We calculated the density of states near the Fermi level and maximum shift of a host atom of 6 carbon interstitials in crystals that contain ruthenium with PBEsol, using the unnamed code, and the results are collected in the table.

```
crystal      crystal structure                                                                     defect  DOS within 0.4 eV of the Fermi level (states/eV per atom)  max. shift of a host atom (Å)
Ru                         hcp                                           C interstitial, cell of 37 atoms                                                       0.77                          0.100
Sc3AuRu2                P4/mmm                                           C interstitial, cell of 25 atoms                                                       0.48                          0.209
LuRu3C                    Cmmm  C interstitial, +2.4% biaxial strain in the (110) plane, cell of 31 atoms                                                       0.53                          0.223
Al6Co3NiRu2               Pmmm                                           C interstitial, cell of 25 atoms                                                       0.46                          0.384
RuO2                    rutile                                           C interstitial, cell of 25 atoms                                                       0.49                          0.409
V15Ru                    Pm-3m                                           C interstitial, cell of 33 atoms                                                       1.24                          0.439
```

The density of states near the Fermi level spans from 0.46 states/eV per atom for the C interstitial in Al6Co3NiRu2 up to 1.24 states/eV per atom for the C interstitial in V15Ru. We see no systematic link between the density of states near the Fermi level and the maximum shift of a host atom among these crystals.